Electron affinity, ionisation energy and band gap for a set of films with (010) faces

For 7 films with (010) faces, the electron affinity, ionisation energy and band gap were calculated with the unnamed code at the r2SCAN+rVV10 level and are given in the table. The crystal structures had been relaxed with r2SCAN before these calculations.

```
crystal             crystal structure    film  electron affinity (eV)  ionisation energy (eV)  band gap (eV)
AlGaO3(010)                        Cc  11.2 Å                   3.765                     7.4           3.64
TaVO5(010)                     P2_1/m   5.6 Å                   4.801                     7.2           2.44
LiCoF4(010)                    P2_1/c   4.8 Å                   7.068                     8.2           1.18
ZnCd2Hg3Te3S3(010)                 Cm  13.0 Å                   4.721                     5.5           0.82
SnPb4Te2S3(010)                  I4mm   6.2 Å                   3.089                     3.9           0.80
CrIn2TeO8(010)                   Cmmm   3.4 Å                   6.117                     6.4           0.25
Cu2GeSe3(010)                      Cc  17.9 Å                   4.677                     4.9           0.25
```

A larger band gap usually goes together with a higher ionisation energy in this table. One exception is SnPb4Te2S3(010). Its band gap is larger than that of CrIn2TeO8(010) (0.80 eV against 0.25 eV), but its ionisation energy, 3.9 eV, is lower than that of CrIn2TeO8(010), 6.4 eV. The 3 crystals that contain oxygen have a mean band gap of 2.11 eV. For the others, the mean is 0.76 eV.